**Crystals of three elements compared by net spin moment per atom, density and mean nearest-neighbour distance**

The table below lists the net spin moment per atom, density and mean nearest-neighbour distance of 11 crystals of three elements, as calculated with PBE in VASP. Of the quantities listed, only the mean atomic mass is independent of the calculations, since it is fixed by the formula.

| crystal | structure | net moment per atom (μB) | density (g/cm³) | mean nearest-neighbour distance (Å) | mean atomic mass (u) |
|---|---|---|---|---|---|
| CdCo2Hg | Heusler | 0.0 | 11.454 | 2.7273 | 108 |
| MnFe5Co4 | P4/mmm | 2.1 | 8.268 | 2.4549 | 57 |
| CeH3O3 | P6_3/m | 0.1 | 4.510 | 1.1998 | 27 |
| Cd3CoS4 | Amm2 | 0.4 | 4.528 | 2.4272 | 66 |
| CoNi2Pd | F-43m | 0.9 | 9.532 | 2.5196 | 71 |
| TiCrC2 | P4/mmm | 0.3 | 5.478 | 2.0828 | 31 |
| HgRu3B | Pm-3m | 0.3 | 11.998 | 2.2442 | 103 |
| EuAl2Si2 | P-3m1 | 1.4 | 4.084 | 2.6271 | 52 |
| CoPdB | Fmmm | 0.3 | 9.308 | 2.2425 | 59 |
| CoNi2Cu3 | Pmmm | 0.5 | 8.906 | 2.4929 | 61 |
| NaEuTl2 | P4/mmm | 1.8 | 8.188 | 3.3331 | 146 |

Crystals with a larger mean nearest-neighbour distance tend, on the whole, to have a higher mean atomic mass as well. One departure concerns EuAl2Si2 and HgRu3B. With a mean nearest-neighbour distance of 2.6271 Å, EuAl2Si2 exceeds HgRu3B (2.2442 Å), while its mean atomic mass, at 52 u, is lower than that of HgRu3B, at 103 u.